**Crystals of three elements: calculated minimum direct gaps**

For 12 crystals of three elements, the minimum direct gaps given below were obtained from r2SCAN0 calculations performed with VASP. Prior to these calculations, the geometries were relaxed with PBE. The mean atomic mass listed in the table follows from the composition and requires no calculation.

| crystal | minimum direct gap (eV) | mean atomic mass (u) |
|---|---|---|
| Sc3InO6 (Cm) | 6.35 | 34.57 |
| HfTi3O8 (P2) | 5.29 | 37.51 |
| LaInO3 (Pnma) | 5.22 | 60.35 |
| NbBO4 (I4_1/amd) | 5.18 | 27.95 |
| CsCdCl3 (cubic perovskite) | 4.74 | 70.33 |
| BaPdF4 (I4/mcm) | 4.71 | 53.29 |
| PdPbF4 (I4/mcm) | 4.32 | 64.94 |
| LuScO3 (I4/mcm) | 4.07 | 53.58 |
| Zn3CdO4 (R3m) | 2.49 | 46.57 |
| GaInP2 (P3m1) | 2.16 | 61.62 |
| HgPb3Se4 (R-3m) | 1.67 | 142.26 |
| ZnPb3Se4 (R-3m) | 1.48 | 125.36 |

The data indicate an inverse tendency: where the mean atomic mass is higher, the minimum direct gap is mostly smaller. Not all crystals follow this pattern. The mean atomic mass is higher for CsCdCl3 (70.33 u) than for Zn3CdO4 (46.57 u), whereas the minimum direct gap of CsCdCl3 (4.74 eV) is larger than that of Zn3CdO4 (2.49 eV). The trend is also broken by HfTi3O8 relative to NbBO4: despite a higher mean atomic mass (37.51 u versus 27.95 u), HfTi3O8 shows a minimum direct gap of 5.29 eV, which is larger than the 5.18 eV of NbBO4. The mean minimum direct gap is 2.49 eV for the 3 crystals that contain lead and 4.47 eV for the rest of the set.